Table of density and volume per atom for crystals that contain tin

The table lists the density and volume per atom of 7 crystals that contain tin, calculated with CHGNet 0.3.0 in the chgnet package. The column of mean atomic mass follows from the chemical formula and was not calculated.

| crystal | structure | density (g/cm³) | volume per atom (Å³) | mean atomic mass (u) |
|---|---|---|---|---|
| TiSn3O8 | I-42m | 6.40 | 11.5 | 44.33 |
| HfSn3O8 | Cmmm | 8.17 | 11.2 | 55.22 |
| KSn2BiO6 | P4/mmm | 6.98 | 13.8 | 58.15 |
| ZnAg2SnS4 | I-42m | 4.65 | 23.6 | 66.01 |
| Sn2TeS3 | C2 | 4.04 | 31.6 | 76.87 |
| GeSnSe2 | R-3m | 5.77 | 25.1 | 87.32 |
| ZrNiSn | half-Heusler | 7.64 | 19.5 | 89.54 |

A larger volume per atom is, for the most part, accompanied by a lower density. Compare ZrNiSn and TiSn3O8: the first has the larger volume per atom, 19.5 Å³ against 11.5 Å³, but its density is higher, 7.64 g/cm³ against 6.40 g/cm³. That ZrNiSn is denser than TiSn3O8 although its atoms take up more room is explained by mass alone. Its atoms weigh 89.54 u on average, those of TiSn3O8 only 44.33 u. The highest density in the table belongs to HfSn3O8, the lowest density to Sn2TeS3. Among the crystals, 3 contain oxygen. Their densities average 7.18 g/cm³, those of the others 5.53 g/cm³.